## Crystals that contain niobium: volume per atom and density of states near the Fermi level

What we had here were 8 crystals that contain niobium, and for each of them we calculated the volume per atom and density of states near the Fermi level with HSE12s, using the unnamed plane-wave code.

| crystal | volume per atom (Å³) | DOS within 0.2 eV of the Fermi level (states/eV per atom) |
|---|---|---|
| NbMo2Si6 (C222) | 13.485 | 0.226 |
| NbW2Si6 (C222) | 13.548 | 0.199 |
| Nb2C (P-31m) | 13.754 | 0.334 |
| TiNbSi4 (F222) | 14.096 | 0.209 |
| NbRuGe (P-6m2) | 15.034 | 0.377 |
| NbS (NiAs type) | 15.199 | 0.531 |
| TaNbGe (I4/mmm) | 17.148 | 0.441 |
| Nb3In (P4/mmm) | 18.679 | 0.469 |

As a tendency rather than a strict rule, the crystals with the higher densities of states near the Fermi level also had the larger volumes per atom. One exception was NbMo2Si6 against NbW2Si6. NbMo2Si6 had the higher density of states near the Fermi level (0.226 states/eV per atom against 0.199 states/eV per atom), yet its volume per atom was smaller, 13.485 Å³ against 13.548 Å³.